**Calculated density of states near the Fermi level and work function of films with (001) faces**

The following 11 films with (001) faces were calculated with LDA, using CP2K 2026.2. For each crystal the table shows the density of states near the Fermi level and work function. All structures used here were first relaxed with PBEsol.

```
crystal,crystal structure,film,DOS within 0.2 eV of the Fermi level (states/eV per atom),work function (eV)
CoNiSi4(001),C2/m,6.4 Å,0.4,5.1
Al3Ag(001),C2/m,9.6 Å,0.4,4.3
Ni(001),fcc,6.9 Å,1.8,5.1
LaAl4Co(001),Pmma,20.8 Å,0.3,3.4
TiNiSi(001),Pnma,3.5 Å,1.2,4.0
VC(001),rock salt,10.3 Å,0.6,4.8
AlCo(001),P2_13,4.5 Å,0.7,4.2
CoNiSiGe(001),P2_1/m,17.5 Å,0.5,4.4
TiN(001),rock salt,8.4 Å,0.5,3.2
Mo(001),bcc,4.7 Å,2.2,4.4
V3Si4As2(001),C222,12.9 Å,0.6,4.7
```

The work function and the density of states near the Fermi level do not appear to be related in any clear way for these crystals.